The table lists gap between filled and empty levels and maximum atomic spin moment for 6 point defects in crystals that contain tantalum, calculated with PBE0 in VASP. The crystal structures were relaxed beforehand with r2SCAN.

```json
[
  {"crystal": "TaAgO3", "crystal structure": "R-3c", "defect": "Ag vacancy, cell of 39 atoms", "gap between filled and empty levels (eV)": 0.0, "max. spin moment of an atom (μB)": 0.1},
  {"crystal": "ScTaO4", "crystal structure": "P2_1", "defect": "12.5% N", "gap between filled and empty levels (eV)": 3.1, "max. spin moment of an atom (μB)": 0.5},
  {"crystal": "Ta3VO10", "crystal structure": "Pm", "defect": "5% N", "gap between filled and empty levels (eV)": 2.2, "max. spin moment of an atom (μB)": 0.6},
  {"crystal": "Ta2NbSbO10", "crystal structure": "Cm", "defect": "5% N", "gap between filled and empty levels (eV)": 3.1, "max. spin moment of an atom (μB)": 0.6},
  {"crystal": "LuYTa2O8", "crystal structure": "C2", "defect": "W-doped, cell of 24 atoms", "gap between filled and empty levels (eV)": 2.6, "max. spin moment of an atom (μB)": 0.8},
  {"crystal": "Li2TaNbO6", "crystal structure": "R3", "defect": "Ni-doped, cell of 40 atoms", "gap between filled and empty levels (eV)": 0.0, "max. spin moment of an atom (μB)": 1.6}
]
```

The data show no clear dependence of maximum atomic spin moment on gap between filled and empty levels.